**Lattice parameter a, shear modulus and maximum zone-centre phonon frequency without LO shift of crystals with the cubic perovskite structure**

Given below: lattice parameter a, shear modulus and maximum zone-centre phonon frequency without LO shift of 14 crystals with the cubic perovskite structure. All values were calculated with PBE, using VASP 6.6.1.

| crystal | a (Å) | shear modulus (GPa) | max. phonon at Γ, no LO shift (cm⁻¹) |
|---|---|---|---|
| CsCaH3 | 4.6231 | 19.3 | 969.8 |
| MgTaO3 | 3.9997 | 39.9 | 615.8 |
| MgTiO3 | 3.8357 | 86.1 | 615.2 |
| CaTiO3 | 3.8856 | 103.8 | 558.7 |
| HfPbO3 | 4.1525 | 87.5 | 546.5 |
| TaZnO3 | 3.9925 | 64.8 | 519.6 |
| SrTiO3 | 3.9412 | 108.7 | 508.8 |
| PbTiO3 | 3.9687 | 91.0 | 462.1 |
| BaTiO3 | 4.0215 | 106.4 | 454.1 |
| TaHgO3 | 4.0415 | 67.6 | 450.7 |
| LiCdF3 | 4.4162 | 15.6 | 445.1 |
| KNiF3 | 4.0773 | 36.0 | 376.0 |
| TlHgCl3 | 5.3334 | 8.7 | 215.8 |
| RbPbI3 | 6.3879 | 6.2 | 62.9 |

In most cases, the crystal with the larger lattice parameter a has the lower shear modulus. This does not hold for HfPbO3 and MgTaO3. The lattice parameter a of HfPbO3, 4.1525 Å, exceeds the 3.9997 Å of MgTaO3, but the shear modulus of HfPbO3 is higher: 87.5 GPa against 39.9 GPa. The 9 crystals that contain oxygen have a mean shear modulus of 84.0 GPa, the others one of 17.2 GPa.